### Worked example: density, density of states near the Fermi level and volume per atom of crystals of space group P-3m1

For this exercise we calculated the density, density of states near the Fermi level and volume per atom of 15 crystals of space group P-3m1 with r2SCAN+rVV10, using VASP 6.6.1, and collected the results in the table. No calculation is behind the mean atomic mass. The formula of each crystal determines it.

| crystal | density (g/cm³) | DOS within 0.2 eV of the Fermi level (states/eV per atom) | volume per atom (Å³) | mean atomic mass (u) |
|---|---|---|---|---|
| PtPb2 | 12.94 | 0.4 | 26.1 | 203.16 |
| PtSb2 | 10.31 | 0.5 | 23.6 | 146.20 |
| PtSn2 | 10.48 | 0.5 | 22.9 | 144.17 |
| PtAs2 | 10.43 | 0.4 | 18.3 | 114.97 |
| TiSnTe4 | 6.19 | 0.4 | 30.3 | 112.83 |
| GePbC | 8.02 | 0.2 | 20.2 | 97.28 |
| PtP2 | 9.60 | 0.3 | 14.8 | 85.68 |
| SiSn | 4.57 | 0.2 | 26.7 | 73.40 |
| GeSeS | 4.75 | 0.1 | 21.4 | 61.22 |
| BaGa2H2 | 5.39 | 0.0 | 17.2 | 55.76 |
| Ga2Ge2S5 | 4.33 | 0.1 | 19.0 | 49.45 |
| AlBAs2 | 4.91 | 0.3 | 15.9 | 46.91 |
| AlNi | 5.69 | 0.7 | 12.5 | 42.84 |
| CoNi2Si6 | 5.03 | 0.1 | 12.6 | 38.31 |
| Ti3PO2 | 4.99 | 0.7 | 11.5 | 34.43 |

No crystal in the table exceeds TiSnTe4 in volume per atom (30.3 Å³), and none falls below Ti3PO2 (11.5 Å³). In most cases, the crystal with the larger volume per atom also has the higher mean atomic mass. A counterexample is found in SiSn and PtAs2: 26.7 Å³ against 18.3 Å³ in volume per atom, so SiSn has the larger volume per atom, but 73.40 u against 114.97 u in mean atomic mass, so its mean atomic mass is lower. The series PtP2 14.8 Å³, PtAs2 18.3 Å³, PtSb2 23.6 Å³ changes only one element, taken from successive rows of the same group, and the volume per atom grows every time.